# Computed band gaps for crystals of space group P3m1

This table brings together 8 crystals of space group P3m1 and reports their band gaps, which we compute with r2SCAN+rVV10 in VASP 6.6.1. We take the geometries from an earlier relaxation with PBEsol. The mean atomic mass in the table follows from the formula and not from the calculations.

```
crystal	band gap (eV)	mean atomic mass (u)
Ba3SrTaNbO9	3.608	61.16
Ca2SbCl	1.619	59.34
Ba3SrTaNbS9	0.711	70.80
Ba3SrTaNbSe9	0.245	98.95
GaInSb2	0.000	107.02
GaAgO2	0.000	52.40
VGeSnC	0.000	63.57
Fe6Si3Ge2Sn	0.000	56.94
```

Replacing one element by the next in its group lowers the band gap each time: Ba3SrTaNbO9 3.608 eV, Ba3SrTaNbS9 0.711 eV, Ba3SrTaNbSe9 0.245 eV. Knowing the band gap of a crystal here tells little about its mean atomic mass.